Calculations with PBE+D3(BJ), run in VASP, provide the birefringence, density, static permittivity and electronic permittivity of the 11 crystals of two elements in the table below.

| crystal | birefringence, extraordinary less ordinary index | density (g/cm³) | static relative permittivity | electronic relative permittivity |
|---|---|---|---|---|
| CsCl (rock salt) | 0.0000 | 3.30 | 6 | 2.42 |
| KBr (CsCl type) | 0.0000 | 3.20 | 8 | 2.91 |
| CdCl2 (P-4m2) | −0.0648 | 3.57 | 8 | 3.20 |
| CaBr2 (CdI2 type) | −0.0805 | 3.46 | 6 | 3.20 |
| BaI2 (CdI2 type) | −0.0860 | 4.31 | 6 | 3.50 |
| CdCl2 (CdI2 type) | −0.1629 | 4.07 | 7 | 3.50 |
| LiBr (rock salt) | 0.0000 | 3.70 | 12 | 3.52 |
| BiCl3 (P-31m) | −0.2657 | 4.19 | 12 | 3.95 |
| YI3 (R-3) | −0.1163 | 4.73 | 8 | 4.58 |
| CdI2 (R-3m) | −0.1849 | 5.72 | 10 | 5.31 |
| BP (zinc blende) | 0.0000 | 3.03 | 9 | 9.18 |

The birefringence and the density tend to move in opposite directions: a higher birefringence usually comes with a lower density. BaI2 runs against this tendency: its birefringence is higher than that of CdCl2 (CdI2 type) (-0.0860 against -0.1629), yet its density is higher (4.31 g/cm³ against 4.07 g/cm³). The density ranges from 3.03 g/cm³ for BP to 5.72 g/cm³ for CdI2.